Each of the 7 point defects in crystals that contain titanium in the table was calculated with r2SCAN+rVV10 in the unnamed plane-wave code, and the columns give the resulting change in volume per atom, distance to the site's neighbours and density of states near the Fermi level.

```
crystal,crystal structure,defect,change in volume (%),mean distance to neighbours (Å),DOS within 0.4 eV of the Fermi level (states/eV per atom)
Ti3VAl2C2,P3m1,"Ta-doped, cell of 32 atoms",0.260,2.1340,0.4
Zr2Hf2TiN5,R3m,"Pb-doped, cell of 40 atoms",2.437,2.4343,0.3
Ti2Te2C,I4/mmm,"As-doped, cell of 25 atoms",-1.038,2.5751,0.6
TiNb2Mo3,P4/mmm,"Ta-doped, cell of 24 atoms",-0.003,2.7694,1.0
Ti2Al2Cu2PtIr,P-4m2,"Pb-doped, cell of 32 atoms",2.129,2.7882,0.5
Ti2Rh,I4/mmm,5.56% Nb,0.540,2.8982,0.5
Ti2SbP,P6_3/mmc,12.5% Cd,0.021,2.9031,0.5
```

Most crystals with a larger change in volume per atom show a lower density of states near the Fermi level, although the pattern is not strict. The tendency does not hold for Pb-doped Ti2Al2Cu2PtIr and Ta-doped Ti3VAl2C2. With 2.129 % against 0.260 %, Pb-doped Ti2Al2Cu2PtIr leads in change in volume per atom, while its density of states near the Fermi level of 0.5 states/eV per atom is higher than the 0.4 states/eV per atom of Ta-doped Ti3VAl2C2. Of all entries, Pb-doped Zr2Hf2TiN5 has the largest change in volume per atom, 2.437 %, and As-doped Ti2Te2C the smallest, −1.038 %.